What follows are the calculated estimated Vickers hardness, Poisson's ratio and density of 10 crystals of three elements. The method was SevenNet-0+D3(BJ), and the program was SevenNet 0.13.0.

```
crystal          estimated Vickers hardness (GPa)  Poisson's ratio  density (g/cm³)
Al2InSb3 (Imm2)                                 2            0.368            4.763
Al3Ga4As7 (P1)                                  5            0.310            4.592
AlGa4N5 (R3m)                                  14            0.297            5.529
Si6GeC7 (R3m)                                  18            0.265            3.667
AlGa4As5 (R3m)                                  4            0.317            4.941
Al5As4P (R3m)                                   5            0.310            3.479
In5Sb4As (Imm2)                                 2            0.375            5.608
SiGe5N8 (F-43m)                                21            0.272            6.119
Al4SbAs3 (Cm)                                   4            0.323            3.915
Si5SnN8 (F-43m)                                22            0.296            4.760
```

There is a clear tendency here. The Poisson's ratio is usually lower when the estimated Vickers hardness is higher. Compare Si5SnN8 with Si6GeC7. The estimated Vickers hardness is 22 GPa for Si5SnN8 and 18 GPa for Si6GeC7. The Poisson's ratio is 0.296 for Si5SnN8 and 0.265 for Si6GeC7. So Si5SnN8 has the higher estimated Vickers hardness but the higher Poisson's ratio.